We look at the minimum direct gap and effective electron mass of 13 crystals that contain tin. The numbers are calculated, not measured. The method is r2SCAN, and the program is the unnamed code. The atomic positions and cells had already been relaxed with PBE. Unlike the other columns, the mean atomic mass is not computed. It is taken from the formula.

| crystal | structure | minimum direct gap (eV) | mean atomic mass (u) | electron mass (mₑ) |
|---|---|---|---|---|
| Mg4SnO5 | R-3m | 1.157 | 29.6 | 0.678 |
| Si7Ge8Sn | Cm | 0.690 | 56.0 | 0.286 |
| Sn3N4 | P6_3/m | 0.297 | 58.9 | 0.086 |
| Si2SnC3 | Cm | 1.628 | 35.2 | 0.313 |
| Si3SnO8 | Pmm2 | 3.871 | 27.6 | 0.347 |
| MgSnBi2O6 | Cm | 3.571 | 65.7 | 0.633 |
| SrSnO3 | I4/mcm | 2.193 | 50.9 | 0.294 |
| HfZn2SnO6 | R3 | 3.120 | 52.4 | 0.304 |
| GeSn2Te2Se | P3m1 | 0.503 | 107.4 | 0.257 |
| SnCO4 | P2_1 | 2.344 | 32.5 | 0.488 |
| Sn3N4 | P31c | 0.504 | 58.9 | 0.107 |
| Ge5SnN8 | Pm | 1.720 | 42.4 | 0.207 |
| Ba2ZrSnO6 | P4/mmm | 2.992 | 58.1 | 0.318 |

A larger minimum direct gap usually means a larger effective electron mass in this table. The link is a tendency, not an exact one. Compare HfZn2SnO6 with Mg4SnO5. The minimum direct gap of HfZn2SnO6 is larger, 3.120 eV against 1.157 eV. But the effective electron mass of HfZn2SnO6 is smaller, 0.304 mₑ against 0.678 mₑ. The range of the minimum direct gap runs from 0.297 eV for Sn3N4 (P6_3/m) to 3.871 eV for Si3SnO8.